## Computed density and Fermi velocity for crystals of space group R-3m

We calculated the density and Fermi velocity of 8 crystals of space group R-3m with r2SCAN, using the unnamed code, and collected the results in the table.

```
crystal  density (g/cm³)  mean Fermi velocity (×10⁵ m/s)
AlInBi2             8.17                            8.59
Cd2SbCl             5.92                            6.89
ErZrC2              8.31                            6.51
Y2CN                5.43                            3.68
Ag2Au              13.17                           13.51
Ca2N                2.18                            5.23
Zr2CN               6.88                            8.54
ZnCu                8.56                           12.03
```

- Among these crystals, Ca2N has the lowest density (2.18 g/cm³) and Ag2Au the highest (13.17 g/cm³).
- Compare the Fermi velocity and density columns: a higher Fermi velocity tends to go with a higher density.
- One pair that goes against it is Zr2CN (Fermi velocity 8.54 ×10⁵ m/s, density 6.88 g/cm³) and ErZrC2 (Fermi velocity 6.51 ×10⁵ m/s, density 8.31 g/cm³). Zr2CN has the higher Fermi velocity, yet its density is lower.
- The 3 crystals that contain nitrogen have a mean density of 4.83 g/cm³, the others one of 8.83 g/cm³.